Calculated linear thermal expansion coefficient at 300 K and band gap for crystals of space group P-4m2

For 10 crystals of space group P-4m2, linear thermal expansion coefficient at 300 K and band gap were calculated with PBEsol, using Quantum ESPRESSO. The results are collected below. The mean atomic mass is not a calculated result. It follows from the chemical formula.

```
crystal	linear thermal expansion at 300 K (×10⁻⁶/K)	mean atomic mass (u)	band gap (eV)
Na2MgZnAs2	22.43	48	0.52
Zn2SeS	7.06	60	1.55
Be2TeS	6.88	44	1.42
Be2SeS	6.48	32	2.29
Ga2AsN	6.40	57	0.00
Zn2SeO	6.21	56	0.00
Zn2SO	5.87	45	0.51
ZnHgS2	5.35	83	0.44
B2AsN	5.07	28	0.00
HgCdTe2	5.07	142	0.00
```

Most crystals with a larger linear thermal expansion coefficient at 300 K also have a larger band gap, with some exceptions. Compare Na2MgZnAs2 and Be2SeS. With 22.43 ×10⁻⁶/K, the linear thermal expansion coefficient at 300 K of Na2MgZnAs2 is larger than the 6.48 ×10⁻⁶/K of Be2SeS, yet its band gap, 0.52 eV, is smaller than 2.29 eV. The linear thermal expansion coefficient at 300 K hardly separates Be2SeS (6.48 ×10⁻⁶/K) from Ga2AsN (6.40 ×10⁻⁶/K), while the band gap does, with 2.29 eV against 0.00 eV. Averaged over the 3 crystals that contain arsenic, the linear thermal expansion coefficient at 300 K is 11.30 ×10⁻⁶/K. For the remaining crystals it is 6.13 ×10⁻⁶/K. As is usual for PBEsol, the calculated band gaps are likely smaller than measured ones.